# Calculated minimum direct gaps of crystals of two elements

This table holds the minimum direct gaps for 8 crystals of two elements. None of it is measured: the numbers were computed with AM05, using Elk. The crystal structures were relaxed beforehand with r2SCAN, not with the method used for these values. We list the mean atomic mass for reference only, since it comes from the formula and not from the calculations.

```
crystal     structure  minimum direct gap (eV)  mean atomic mass (u)
MgH2           rutile                    4.444                  8.77
CaH2           rutile                    2.758                 14.03
MgS         rock salt                    3.696                 28.18
ZrO2         fluorite                    3.749                 41.07
HfO2         fluorite                    3.710                 70.16
CdS          wurtzite                    1.153                 72.23
Rb2Se    antifluorite                    2.231                 83.30
PbS         rock salt                    0.411                119.63
```

On the whole, the minimum direct gap goes down as the mean atomic mass goes up. Expect some exceptions. For ZrO2 and CaH2 the rule breaks down. The mean atomic mass is 41.07 u for ZrO2 and 14.03 u for CaH2, while the minimum direct gap is 3.749 eV for ZrO2 and 2.758 eV for CaH2, so the minimum direct gap of ZrO2 is larger.

For the 3 entries that contain sulfur, the mean minimum direct gap comes to 1.753 eV. For all other entries it is 3.378 eV. Of all the entries, MgH2 has the largest minimum direct gap, at 4.444 eV, and PbS has the smallest, at 0.411 eV.